Computed mean nearest-neighbour distance, density of states near the Fermi level and surface energy for films with (11-20) faces that contain bismuth

Below are the mean nearest-neighbour distance, density of states near the Fermi level and surface energy of 12 films with (11-20) faces that contain bismuth. All values come from calculations with PBEsol in VASP.

| crystal | crystal structure | film | mean nearest-neighbour distance (Å) | DOS within 0.2 eV of the Fermi level (states/eV per atom) | surface energy (J/m²) |
|---|---|---|---|---|---|
| Ni2BiAs(11-20) | P-6m2 | 5.7 Å | 2.4187 | 0.77 | 1.03 |
| InNi3Bi(11-20) | P-6m2 | 6.4 Å | 2.5152 | 0.85 | 1.02 |
| CuAuSnBi(11-20) | P3m1 | 4.4 Å | 2.5827 | 0.35 | 0.62 |
| InNi2AuBi(11-20) | P3m1 | 6.5 Å | 2.5854 | 0.61 | 1.05 |
| CuBi(11-20) | NiAs type | 6.5 Å | 2.6539 | 0.56 | 0.75 |
| GaInBiSb(11-20) | R3m | 6.8 Å | 2.7395 | 0.13 | 0.40 |
| PdBi(11-20) | NiAs type | 6.4 Å | 2.7565 | 0.75 | 0.91 |
| ZnSnBi2(11-20) | R3m | 6.9 Å | 2.7798 | 0.58 | 0.40 |
| BiSb3(11-20) | R3m | 4.4 Å | 2.9121 | 0.29 | 0.33 |
| SrHfBiSb(11-20) | R3m | 6.4 Å | 2.9651 | 0.94 | 0.86 |
| MgBi(11-20) | WC type | 5.5 Å | 3.0127 | 0.53 | 0.49 |
| Bi(11-20) | R-3m | 4.5 Å | 3.0273 | 0.35 | 0.33 |

Of the entries, 3 contain nickel, and their mean surface energy is 1.03 J/m², compared with 0.57 J/m² for the remaining crystals. Where the surface energy is higher, the density of states near the Fermi level is usually higher too. The tendency does not hold for InNi2AuBi(11-20) and SrHfBiSb(11-20). Of the two, InNi2AuBi(11-20) has the higher surface energy (1.05 J/m² against 0.86 J/m²), while its density of states near the Fermi level is lower: 0.61 states/eV per atom against 0.94 states/eV per atom. Another exception is CuAuSnBi(11-20) compared with ZnSnBi2(11-20). Although the surface energy of CuAuSnBi(11-20) is higher (0.62 J/m² versus 0.40 J/m²), its density of states near the Fermi level (0.35 states/eV per atom) is lower than that of ZnSnBi2(11-20) (0.58 states/eV per atom).